## Crystals of space group R-3m compared by density and mean nearest-neighbour distance

The table lists density and mean nearest-neighbour distance for 9 crystals of space group R-3m, calculated at the PET-MAD-S 1.6 level with UPET. Unlike the other columns, the mean atomic mass is fixed by the formula alone.

| crystal | density (g/cm³) | mean atomic mass (u) | mean nearest-neighbour distance (Å) |
|---|---|---|---|
| Rb2CdSe2O6 | 4.74 | 49 | 1.99 |
| Sn5Te3Se2 | 6.19 | 113 | 3.11 |
| Sr2NCl | 4.02 | 56 | 2.75 |
| K3Au3Sb2 | 6.46 | 119 | 3.04 |
| LiScS2 | 2.69 | 29 | 2.60 |
| GaInAs2 | 6.64 | 84 | 2.72 |
| HgPb3Se4 | 8.41 | 142 | 3.02 |
| Cd4TeSe3 | 6.98 | 102 | 2.87 |
| ZnAl | 5.05 | 46 | 2.73 |

Crystals with a higher density mostly have a higher mean atomic mass as well. Counter to this, the mean atomic mass of GaInAs2 (84 u) is lower than that of Sn5Te3Se2 (113 u), although GaInAs2 has the higher density (6.64 g/cm³ against 6.19 g/cm³). Sn5Te3Se2 has heavier atoms than GaInAs2, yet a lower density. The reason is its volume per atom of 30.43 Å³, compared with 20.91 Å³. Extremes of density: HgPb3Se4 at 8.41 g/cm³ and LiScS2 at 2.69 g/cm³. A mean density of 6.58 g/cm³ holds for the 4 crystals that contain selenium, compared with 4.97 g/cm³ for the others.